### Computed effective hole mass and lattice parameter c for crystals of space group R32

This memo covers 13 crystals of space group R32. Their effective hole mass and lattice parameter c come from PBE calculations run in CP2K 2026.2 and are given in the table that follows.

```
crystal    hole mass (mₑ)   c (Å)
LuYAl2O6            0.899  12.703
YAl2InO6            0.741  12.886
YScAl2O6            0.946  12.682
LuAlO3              1.645  13.933
GaBiO3              1.140  14.669
LaLuAl2O6           0.954  12.983
LuYS3               0.611  18.323
LaScAl2O6           0.997  12.999
AlBiO3              0.894  14.217
YAl2GaO6            2.307  12.999
ScFeO3              1.606  14.153
BaZrAl2O6           1.095  13.339
LiTa2AgO6           2.050  13.796
```

Of the crystals listed, YAl2GaO6 has the largest effective hole mass (2.307 mₑ) and LuYS3 has the smallest effective hole mass (0.611 mₑ). There is no clear connection here between effective hole mass and lattice parameter c.